## Effective electron mass, band gap and mean nearest-neighbour distance of crystals that contain bismuth

The effective electron mass, band gap and mean nearest-neighbour distance in this table were calculated for 7 crystals that contain bismuth with LDA. The calculations were run in CP2K. Some of the crystals here exist only on paper, and calculations of this kind cannot show whether all of them can be made.

| crystal | electron mass (mₑ) | band gap (eV) | mean nearest-neighbour distance (Å) |
|---|---|---|---|
| SnPbBi2O6 (R-3) | 0.7 | 1.4 | 2.1521 |
| ScAlBi2O6 (R3) | 0.5 | 2.8 | 2.0026 |
| Bi4Te3S3 (Cm) | 0.3 | 0.3 | 2.9098 |
| ScBi2SbS6 (R3m) | 0.3 | 0.6 | 2.6633 |
| YBiSe2S (R3m) | 0.2 | 1.1 | 2.7526 |
| KBiS2 (R-3m) | 0.2 | 1.3 | 2.8935 |
| Ge2Bi2Te5 (P-3m1) | 0.1 | 0.4 | 2.9884 |

The band gap ranges from 0.3 eV for Bi4Te3S3 to 2.8 eV for ScAlBi2O6. Taken as a whole, the table shows a tendency for the band gap to be smaller in crystals whose mean nearest-neighbour distance is larger. KBiS2 goes against this trend. Its mean nearest-neighbour distance is larger than that of ScBi2SbS6, 2.8935 Å against 2.6633 Å. Yet its band gap is larger, 1.3 eV against 0.6 eV.